## Tabulated density of states near the Fermi level, mean nearest-neighbour distance and work function for films that contain platinum

Calculated values of the density of states near the Fermi level, mean nearest-neighbour distance and work function are given below for 6 films that contain platinum. They were obtained with BLYP, using SIESTA 5.4.2.

```
crystal         crystal structure                     film  DOS within 0.2 eV of the Fermi level (states/eV per atom)  mean nearest-neighbour distance (Å)  work function (eV)
PtMo(100)                       –  11 Å, Mo at the surface                                                        1.0                                 2.72                 4.5
Co2Pt5Mo3(100)                  –  11 Å, Co at the surface                                                        1.2                                 2.67                 4.3
Ti2Pt5Mo3(100)                  –  11 Å, Ti at the surface                                                        1.1                                 2.74                 3.8
Pt5Re2Mo3(100)                  –  11 Å, Re at the surface                                                        0.9                                 2.69                 4.7
Ca2ZnPt(010)                 Amm2                    4.2 Å                                                        0.4                                 2.74                 1.5
CoNiPt(0001)                    –  12 Å, Pt at the surface                                                        1.2                                 2.45                 5.1
```

In general, a larger mean nearest-neighbour distance is accompanied by a smaller work function, although the relation is not strict. The tendency does not hold for PtMo(100) and Co2Pt5Mo3(100). Here PtMo(100) has the larger mean nearest-neighbour distance (2.72 Å, against 2.67 Å for Co2Pt5Mo3(100)), but its work function, 4.5 eV, is larger than the 4.3 eV found for Co2Pt5Mo3(100).